### Results: degree of spin polarisation near the Fermi level, density of states near the Fermi level and net spin moment per atom of crystals that contain manganese

In the table, 6 crystals that contain manganese are listed together with their degree of spin polarisation near the Fermi level, density of states near the Fermi level and net spin moment per atom, obtained from OFR2 calculations performed in VASP 6.6.1. All structures were relaxed beforehand with PBEsol, and these geometries were kept for the present calculations. The column of mean atomic mass is given for reference and follows from the formula alone.

```
crystal            degree of spin polarisation (%)  DOS within 0.2 eV of the Fermi level (states/eV per atom)  mean atomic mass (u)  net moment per atom (μB)
Mn4Co3Pt (P4/mmm)                             91.4                                                      0.655                  74.0                     2.128
MnFe (R-3m)                                   14.6                                                      1.130                  55.4                     0.692
Mn4Co3Ni (P4/mmm)                             73.0                                                      0.705                  56.9                     2.116
Mn2PdPt (Pmmm)                                21.6                                                      0.337                 102.8                     2.212
Mn3Si (Pm-3n)                                 44.8                                                      1.281                  48.2                     0.560
Mn3N2 (I4/mmm)                                43.9                                                      0.649                  38.6                     1.367
```

An inverse relation between net spin moment per atom and density of states near the Fermi level is observed: a larger net spin moment per atom mostly goes with a lower density of states near the Fermi level. Compare Mn4Co3Pt and Mn3N2: the net spin moment per atom is larger for Mn4Co3Pt (2.128 μB against 1.367 μB), whereas the density of states near the Fermi level of Mn4Co3Pt is higher (0.655 states/eV per atom against 0.649 states/eV per atom). This does not follow the tendency. Of the crystals listed, Mn3Si has the highest density of states near the Fermi level, 1.281 states/eV per atom, and Mn2PdPt has the lowest density of states near the Fermi level, 0.337 states/eV per atom.